Computed density and volume per atom for crystals that contain titanium

I computed the density and volume per atom for 12 crystals that contain titanium with revPBE+D3(BJ), using VASP, and collect the results in the following table. The column of mean atomic mass needs no calculation, since the formula determines it.

| crystal | density (g/cm³) | volume per atom (Å³) | mean atomic mass (u) |
|---|---|---|---|
| TiTe2 (CdI2 type) | 6.93 | 24.21 | 101 |
| TiSe2 (CdI2 type) | 5.78 | 19.71 | 69 |
| PbTiO3 (cubic perovskite) | 8.23 | 12.23 | 61 |
| BaTiO3 (cubic perovskite) | 6.02 | 12.86 | 47 |
| BaTiO3 (P4mm) | 5.92 | 13.08 | 47 |
| TiAl (CsCl type) | 4.11 | 15.11 | 37 |
| TiSi2 (Fddd) | 4.37 | 13.17 | 35 |
| TiN (rock salt) | 5.60 | 9.18 | 31 |
| TiC (WC type) | 4.81 | 10.34 | 30 |
| TiO2 (P4_2/mnm) | 4.23 | 10.45 | 27 |
| TiH (wurtzite) | 4.30 | 9.43 | 24 |
| TiB2 (P6/mmm) | 4.72 | 8.15 | 23 |

- I find the largest volume per atom for TiTe2 (24.21 Å³) and the smallest for TiB2 (8.15 Å³).
- In most cases, the crystal with the larger volume per atom also has the higher mean atomic mass.
- Not every pair follows this. For TiAl the volume per atom is 15.11 Å³ and for PbTiO3 it is 12.23 Å³, so TiAl has the larger volume per atom, yet the mean atomic mass of TiAl, 37 u, is lower than that of PbTiO3, 61 u.
- Comparing TiSi2 with BaTiO3 (cubic perovskite) gives another exception: although TiSi2 has the larger volume per atom, 13.17 Å³ against 12.86 Å³, its mean atomic mass (35 u) is lower than that of BaTiO3 (cubic perovskite) (47 u).